Table of mean nearest-neighbour distance and density for crystals that contain oxygen

This table holds calculated mean nearest-neighbour distance and density for 14 crystals that contain oxygen. The calculations used MACE-MPA-0 and were run in MACE. I did not calculate the mean atomic mass. It comes directly from the chemical formula.

\begin{tabular}{lrrrr}
\hline
crystal & structure & mean nearest-neighbour distance (Å) & mean atomic mass (u) & density (g/cm³) \\
\hline
Lu2SeO2 & P-3m1 & 2.3566 & 92 & 9.442 \\
BaSrTa2O6 & P4/mmm & 2.2083 & 68 & 8.249 \\
Ag3SbO4 & P-43n & 2.1026 & 64 & 6.605 \\
LaZnPO & P4/nmm & 2.4303 & 63 & 5.745 \\
Ge3SnO4 & Cmmm & 2.3956 & 50 & 5.719 \\
Sr2CaWO6 & Fm-3m & 2.1772 & 50 & 5.615 \\
TiNb2WO8 & Pm & 2.0085 & 45 & 6.293 \\
SrZrO3 & Amm2 & 2.1783 & 45 & 5.064 \\
Sc3BiO6 & R32 & 2.1234 & 44 & 5.574 \\
LiSbO2 & R-3m & 2.3499 & 40 & 5.127 \\
SrCu2P2O6 & I4/mcm & 1.7428 & 34 & 3.926 \\
BaSrH3NO6 & P-6 & 1.3682 & 28 & 3.646 \\
MnSO4 & Cmcm & 1.5986 & 25 & 3.234 \\
Li8CeO6 & R-3 & 1.9740 & 19 & 3.239 \\
\hline
\end{tabular}

The density and the mean atomic mass tend to move together in this set: crystals with a higher density usually have a higher mean atomic mass. An exception to this is TiNb2WO8. Its density (6.293 g/cm³) is higher than that of Ge3SnO4 (5.719 g/cm³), yet its mean atomic mass (45 u) is lower than the 50 u of Ge3SnO4. Ge3SnO4 is the less dense of the two even though its atoms are heavier. They take up more room, 14.540 Å³ per atom against 11.995 Å³ for TiNb2WO8, and this is what decides it. Of the crystals in the table, Lu2SeO2 has the highest density, at 9.442 g/cm³, and MnSO4 has the lowest density, at 3.234 g/cm³.

These results say nothing about whether every crystal here can be made. Some are known only from calculations.